## The band gaps of crystals of space group P1 that contain arsenic

This table gives the band gaps of 6 crystals of space group P1 that contain arsenic. The figures were calculated, using PBEsol within GPAW 26.7.0. We take the structures as relaxed with r2SCAN, a separate method from the one behind the tabulated values. Bear in mind that the mean atomic mass is a property of the formula alone and not an output of the calculations.

```
crystal       band gap (eV)  mean atomic mass (u)
Nb2AsP                0.000                    73
Al2Ga4AsP5            1.487                    47
Al5Ga3Sb7As           0.283                    79
MgAg2HgAs2S6          1.417                    65
Al2Ga4As3P3           1.274                    54
Al2Ga4As5P            1.068                    62
```

- There is a tendency, rather than a strict rule, for a higher mean atomic mass to accompany a smaller band gap.
- Compare Al5Ga3Sb7As with Nb2AsP. The mean atomic mass is 79 u for Al5Ga3Sb7As and 73 u for Nb2AsP, so Al5Ga3Sb7As has the higher mean atomic mass, but its band gap is larger: 0.283 eV against 0.000 eV.
- The largest band gap in the table belongs to Al2Ga4AsP5, at 1.487 eV, and the smallest to Nb2AsP, at 0.000 eV.